**Calculated change in volume per atom and substitution energy for barium-doped crystals**

The table lists the change in volume per atom and substitution energy of 13 barium-doped crystals, all calculated with PET-MAD-S 1.6 in UPET 0.3.1.

```
crystal     crystal structure                                                              defect  change in volume (%)  substitution energy (eV)
ZrO2                 P4_2/nmc                                          Ba-doped, cell of 48 atoms                  3.36                       7.0
La2Mg17                  R-3m                                          Ba-doped, cell of 38 atoms                  2.28                       0.2
La2CuSi3                P-6m2                                          Ba-doped, cell of 24 atoms                  2.03                       1.2
LiLaSb2                P4/nmm                                          Ba-doped, cell of 32 atoms                  1.80                       0.8
SrGa2                  P6/mmm                                          Ba-doped, cell of 24 atoms                  1.70                       0.2
SrSi2                I4_1/amd                                          Ba-doped, cell of 30 atoms                  1.26                       0.1
SrTe                rock salt                                          Ba-doped, cell of 32 atoms                  1.06                      -0.1
LaVGe3               P6_3/mmc                                          Ba-doped, cell of 30 atoms                  1.04                       1.2
SrCd                CsCl type                                          Ba-doped, cell of 32 atoms                  0.90                       0.0
K4BrCl3                  R-3m  Ba-doped, +1% biaxial strain in the (0001) plane, cell of 32 atoms                  0.36                      -0.6
Rb2KAu3Sb2               R-3m                                          Ba-doped, cell of 32 atoms                 -0.92                      -0.8
CsRbPtI6                F-43m                                          Ba-doped, cell of 36 atoms                 -1.14                      -2.4
Cs2SeBr6                Fm-3m                                          Ba-doped, cell of 36 atoms                 -2.51                      -2.3
```

Sort by change in volume per atom and the substitution energy mostly climbs along, though a few crystals step out of line. The trend fails for Ba-doped La2Mg17 and Ba-doped LaVGe3. Ba-doped La2Mg17 leads in change in volume per atom, 2.28 % to 1.04 %, and yet its substitution energy of 0.2 eV is lower than the 1.2 eV of Ba-doped LaVGe3. The substitution energy spans from Ba-doped CsRbPtI6, at -2.4 eV, to Ba-doped ZrO2, at 7.0 eV. These are neutral defects. The energies assume that atoms are exchanged with the pure elements.